**Notes on films with (010) faces: electron affinity and minimum direct gap**

Here are 6 films with (010) faces. For each one we give the electron affinity and minimum direct gap, calculated with optB86b-vdW in VASP 6.6.1. The geometry of each crystal was relaxed earlier, using r2SCAN.

| crystal | crystal structure | film | electron affinity (eV) | minimum direct gap (eV) |
|---|---|---|---|---|
| HgP4(010) | P2_1/c | 15.6 Å | 4.6 | 0.53 |
| TaInO4(010) | P2/c | 11.6 Å | 4.1 | 3.18 |
| K4HfCS6(010) | Imm2 | 17.0 Å | 3.0 | 1.78 |
| In3SbAsP(010) | Cm | 4.4 Å | 3.7 | 1.58 |
| Cd3SeS2(010) | Imm2 | 12.6 Å | 4.7 | 1.20 |
| Ge2SiN4(010) | P2_1/m | 4.5 Å | 5.6 | 0.61 |

In most cases a larger minimum direct gap goes with a smaller electron affinity. Compare TaInO4(010) with K4HfCS6(010). The minimum direct gap is 3.18 eV for TaInO4(010) and 1.78 eV for K4HfCS6(010). By the tendency, you would expect the opposite of what we find: the electron affinity of TaInO4(010) is larger, 4.1 eV against 3.0 eV. Ge2SiN4(010) has the largest electron affinity in the table, at 5.6 eV. K4HfCS6(010) has the smallest electron affinity, at 3.0 eV.